Calculated volume per atom and formation energy for crystals that contain carbon

What follows is a table of 9 crystals that contain carbon. The volume per atom and formation energy in it were calculated at the PBEsol level with the unnamed plane-wave code.

```json
[
  {"crystal": "TaV5CN5", "structure": "P3m1", "volume per atom (Å³)": 8.9, "formation energy (eV/atom)": -1.03},
  {"crystal": "ZrHfTa2Nb2V2C8", "structure": "R3m", "volume per atom (Å³)": 10.8, "formation energy (eV/atom)": -0.67},
  {"crystal": "ScTaC2", "structure": "Fd-3m", "volume per atom (Å³)": 11.4, "formation energy (eV/atom)": -0.77},
  {"crystal": "Ti3W3C5", "structure": "Cm", "volume per atom (Å³)": 10.8, "formation energy (eV/atom)": -0.59},
  {"crystal": "Zr4Nb2SiCN4", "structure": "Cm", "volume per atom (Å³)": 13.5, "formation energy (eV/atom)": -0.92},
  {"crystal": "Sc3InC", "structure": "Pm-3m", "volume per atom (Å³)": 18.3, "formation energy (eV/atom)": -0.73},
  {"crystal": "TaW2Mo2C5", "structure": "P3m1", "volume per atom (Å³)": 10.4, "formation energy (eV/atom)": -0.24},
  {"crystal": "HfTiAl3C4", "structure": "P-6m2", "volume per atom (Å³)": 11.1, "formation energy (eV/atom)": -0.48},
  {"crystal": "Hf3Al3C5", "structure": "P6_3/mmc", "volume per atom (Å³)": 11.7, "formation energy (eV/atom)": -0.62}
]
```

- The largest volume per atom in the table belongs to Sc3InC (18.3 Å³). The smallest belongs to TaV5CN5 (8.9 Å³).
- Sorting by volume per atom doesn't put the formation energy values in any recognisable order for this table.
- Averaged over the 4 crystals that contain tantalum, the volume per atom comes to 10.4 Å³, compared with 13.1 Å³ for the remaining ones.